### Maximum gap near the Fermi level and maximum atomic spin moment of point defects in crystals that contain aluminium

This table gives 6 point defects in crystals that contain aluminium and their maximum gap near the Fermi level and maximum atomic spin moment. All values come from r2SCAN+D3(BJ) calculations run in the unnamed code. The calculations used structures relaxed beforehand with PBEsol.

\begin{tabular}{lrrrr}
\hline
crystal & crystal structure & defect & max. gap near the Fermi level (eV) & max. spin moment of an atom (μB) \\
\hline
Sc3AlO6 & R3 & F interstitial, cell of 41 atoms & 4.6 & 0.15 \\
ScAlN2 & Pmmm & Sc vacancy, +1.6\% biaxial strain in the (100) plane, cell of 63 atoms & 1.4 & 0.21 \\
AlN & wurtzite & N vacancy, +1\% biaxial strain in the (0001) plane, cell of 35 atoms & 2.9 & 0.03 \\
Ga3AlN4 & Cm & Ga vacancy (site 2 of 3), cell of 31 atoms & 0.9 & 0.56 \\
ScAl3O6 & Cm & Al vacancy (site 2 of 3), cell of 29 atoms & 4.2 & 0.62 \\
Al3GaO6 & Cm & far pair of N dopants, cell of 30 atoms & 2.1 & 0.61 \\
\hline
\end{tabular}

Knowing the maximum gap near the Fermi level of a crystal in this table says little about its maximum atomic spin moment. The mean maximum gap near the Fermi level is 3.6 eV for the 3 crystals that contain oxygen. It is 1.7 eV for the rest. Among these crystals, the maximum gap near the Fermi level is largest for the F interstitial in Sc3AlO6 and smallest for the Ga vacancy in Ga3AlN4. The values are 4.6 eV and 0.9 eV.